Band gap, ionisation energy and electron affinity for films that contain iodine

Below are 7 films that contain iodine with their band gap, ionisation energy and electron affinity. All values come from PBE0@PBE calculations run in GPAW. The geometries used here were relaxed with r2SCAN in a separate step.

```
crystal       crystal structure    film  band gap (eV)  ionisation energy (eV)  electron affinity (eV)
Cs2TeI6(111)              Fm-3m  13.4 Å          2.778                     6.5                    3.76
InI(100)                   Cmcm   7.1 Å          2.913                     5.9                    2.97
Ca2PI(11-20)               R-3m  17.2 Å          3.006                     4.7                    1.66
BiSI(010)                  Pnma   8.4 Å          3.735                     7.1                    3.38
NaIO4(001)               I4_1/a   5.9 Å          5.395                     9.9                    4.53
CsBaI3(010)                Pnma   5.2 Å          5.750                     7.5                    1.73
Li3ICl2(110)             I4/mmm  13.7 Å          6.360                     7.3                    0.94
```

The ionisation energy and the band gap tend to rise together: where the ionisation energy is higher, the band gap is usually larger. Cs2TeI6(111) goes against this tendency. Its ionisation energy is higher than that of Ca2PI(11-20) (6.5 eV against 4.7 eV), yet its band gap is smaller (2.778 eV against 3.006 eV). NaIO4(001) and Li3ICl2(110) form a further exception. NaIO4(001)'s ionisation energy is higher, at 9.9 eV against 7.3 eV, and still its band gap is smaller: 5.395 eV against 6.360 eV for Li3ICl2(110).